# Crystals that contain sulfur: minimum direct gaps

Calculated minimum direct gaps of 8 crystals that contain sulfur. Method B3LYP, program VASP 6.6.1. Before these calculations, all structures were relaxed with r2SCAN. Mean atomic mass comes from the formula alone.

| crystal | structure | minimum direct gap (eV) | mean atomic mass (u) |
|---|---|---|---|
| Hg2TeS | Cm | 0.58 | 140.2 |
| Mg5HgTe3S3 | P3m1 | 1.58 | 66.8 |
| Zn6Te3Se2S | P3m1 | 1.66 | 80.4 |
| Cd2TeS | Cm | 1.96 | 96.1 |
| CuAgSb2S4 | Pmn2_1 | 2.09 | 67.9 |
| Zn2TeS | Cm | 2.75 | 72.6 |
| Zn3CdS4 | P-4m2 | 3.15 | 54.6 |
| Ca3SeS2 | P-3m1 | 4.39 | 43.9 |

Mostly, a crystal with a higher mean atomic mass has a smaller minimum direct gap. Cd2TeS and Mg5HgTe3S3 go against this. Cd2TeS has the higher mean atomic mass (96.1 u against 66.8 u) but a larger minimum direct gap (1.96 eV against 1.58 eV). Zn2TeS 2.75 eV, Cd2TeS 1.96 eV, Hg2TeS 0.58 eV: only one element changes, down a group, and minimum direct gap decreases each time.